Band gap and ionisation energy across sheets that contain oxygen, as calculated

VASP calculations at the r2SCAN+rVV10 level supplied the band gap and ionisation energy of the 11 sheets that contain oxygen collected here.

\begin{tabular}{lrrr}
\hline
crystal & form & band gap (eV) & ionisation energy (eV) \\
\hline
FeH2O2 & 3 layers & 0.243 & 1.2 \\
K2O & single layer & 0.652 & 1.7 \\
Cs2O & single layer & 0.882 & 1.8 \\
CdH2O2 & 4 layers & 2.338 & 4.5 \\
MgH2O2 & 4 layers & 4.026 & 4.6 \\
Tl2O & 2 layers & 1.057 & 5.0 \\
GeO & 2 layers & 1.778 & 5.2 \\
PtO2 & single layer & 2.032 & 7.3 \\
B2O3 & 3 layers & 5.599 & 7.5 \\
CdMoTeO6 & single layer & 3.581 & 8.3 \\
SnO2 & single layer & 3.441 & 8.8 \\
\hline
\end{tabular}

- A larger band gap generally goes with a higher ionisation energy here, although individual crystals may not follow it.
- MgH2O2 and PtO2 do not fit the pattern. The band gap of MgH2O2, 4.026 eV, is larger than that of PtO2, 2.032 eV, but its ionisation energy is lower: 4.6 eV versus 7.3 eV.
- Across the table, band gaps run from 0.243 eV for FeH2O2 to 5.599 eV for B2O3.